For 12 point defects in crystals that contain gallium, the distance to the site's neighbours, change in volume per atom and substitution energy were calculated with MACE-MPA-0 using MACE, and the results are collected in the table below.

```
crystal,crystal structure,defect,mean distance to neighbours (Å),change in volume (%),substitution energy (eV)
SrGa2H2,P-3m1,"Ba-doped, cell of 40 atoms",2.67,1.567,0.021
ZnGa2Te4,I-4,"In-doped, cell of 35 atoms",2.82,1.167,0.044
ScGaCu2O4,P-3m1,"Zn-doped, cell of 32 atoms",2.16,0.905,1.369
AlGa2In3Sb6,P3m1,"Pb-doped, cell of 36 atoms",2.95,0.772,0.687
MgGa2O4,Imma,"Zn-doped, cell of 28 atoms",2.11,0.739,2.214
ScGa2InN4,Pm,"C-doped, cell of 32 atoms",2.09,0.581,2.403
InGaZnO4,R3m,"Ge-doped, cell of 28 atoms",1.89,0.312,1.150
Al5GaAs2N4,P3m1,"C-doped, cell of 48 atoms",1.96,0.098,2.644
ScGaO3,R-3,"Zn-doped, cell of 40 atoms",2.22,-0.007,6.028
GaFe3,P6_3/mmc,"Ni-doped, cell of 24 atoms",2.58,-0.022,-0.216
GaIn2P3,P3m1,"Sn-doped, cell of 24 atoms",2.57,-0.053,0.584
Ga2SbP,P3m1,"Sn-doped, cell of 36 atoms",2.61,-0.099,0.572
```

Among these crystals, the substitution energy is highest for Zn-doped ScGaO3 (6.028 eV) and lowest for Ni-doped GaFe3 (-0.216 eV). In most cases, a higher substitution energy is accompanied by a smaller distance to the site's neighbours. The tendency does not hold for Zn-doped ScGaO3 and Ge-doped InGaZnO4. The substitution energy is 6.028 eV for Zn-doped ScGaO3 and 1.150 eV for Ge-doped InGaZnO4, but the distance to the site's neighbours of Zn-doped ScGaO3, 2.22 Å, is larger than the 1.89 Å of Ge-doped InGaZnO4. Separating the 3 crystals that contain scandium from the remainder gives mean values of the substitution energy of 3.267 eV and 0.856 eV, respectively. Energies are reported for neutral defects, the atoms being exchanged with the pure elements.